The following table collects Fermi velocity and mean nearest-neighbour distance for 8 crystals that contain platinum. These are calculated values, obtained with mBEEF using VASP 6.6.1.

<table>
<tr><th>crystal</th><th>structure</th><th>mean Fermi velocity (×10⁵ m/s)</th><th>mean nearest-neighbour distance (Å)</th></tr>
<tr><td>CuPt</td><td>CsCl type</td><td>3.045</td><td>2.56</td></tr>
<tr><td>VPt</td><td>Pmma</td><td>3.266</td><td>2.65</td></tr>
<tr><td>GaPt</td><td>CsCl type</td><td>8.526</td><td>2.66</td></tr>
<tr><td>TaPt</td><td>P4/nmm</td><td>5.443</td><td>2.67</td></tr>
<tr><td>PtRu</td><td>CsCl type</td><td>4.238</td><td>2.65</td></tr>
<tr><td>AgPt</td><td>CsCl type</td><td>3.257</td><td>2.74</td></tr>
<tr><td>AlPt</td><td>CsCl type</td><td>9.777</td><td>2.63</td></tr>
<tr><td>AgPt</td><td>Pmmn</td><td>8.720</td><td>2.74</td></tr>
</table>

No clear connection between the Fermi velocity and the mean nearest-neighbour distance can be seen among the crystals listed.